Band gap and effective electron mass of crystals that contain hafnium

This covers 18 crystals that contain hafnium. For each one the table gives band gap and effective electron mass, calculated with PW91 in SIESTA 5.4.2. All crystal structures come from an earlier relaxation with PBE.

| crystal | structure | band gap (eV) | electron mass (mₑ) |
|---|---|---|---|
| BaHfAl2O6 | Imm2 | 3.87 | 1.605 |
| Hf2SiGeO8 | I-4 | 4.32 | 1.183 |
| SrHfAl2O6 | Imm2 | 4.05 | 1.181 |
| HfAl2PbO6 | Imm2 | 3.04 | 1.134 |
| Zr2HfSiO8 | Amm2 | 3.47 | 0.792 |
| Y4Zr3HfO14 | R-3m | 2.94 | 0.717 |
| Y2ZrHfO7 | Imma | 3.04 | 0.705 |
| Y4ZrHf3O14 | R-3m | 3.17 | 0.684 |
| BaSrHfTiO6 | F-43m | 2.41 | 0.639 |
| Ca3Zr2HfO9 | P-3m1 | 3.32 | 0.588 |
| Sr2ZrHfO6 | P4/mmm | 3.35 | 0.508 |
| HfSiO4 | F-43m | 5.12 | 0.507 |
| Ba3Zr2HfO9 | P-3m1 | 3.18 | 0.492 |
| ZrHfPb2O6 | I4mm | 2.22 | 0.329 |
| BaSrHfPbO6 | F-43m | 2.01 | 0.302 |
| HfGeO4 | P-4m2 | 0.87 | 0.231 |
| HfSn3O8 | Pmmm | 1.14 | 0.226 |
| HfGe3O8 | Pmmm | 0.83 | 0.225 |

Of all these crystals, HfSiO4 has the largest band gap and HfGe3O8 the smallest. The values are 5.12 eV and 0.83 eV. There is a rough trend. A larger band gap mostly comes with a larger effective electron mass. It doesn't hold for every pair. HfSiO4 has a band gap of 5.12 eV and HfAl2PbO6 one of 3.04 eV. Still, the effective electron mass of HfSiO4 (0.507 mₑ) is smaller than that of HfAl2PbO6 (1.134 mₑ). Group the crystals by whether they contain silicon. The 3 that do have a mean band gap of 4.30 eV. The others come to 2.63 eV.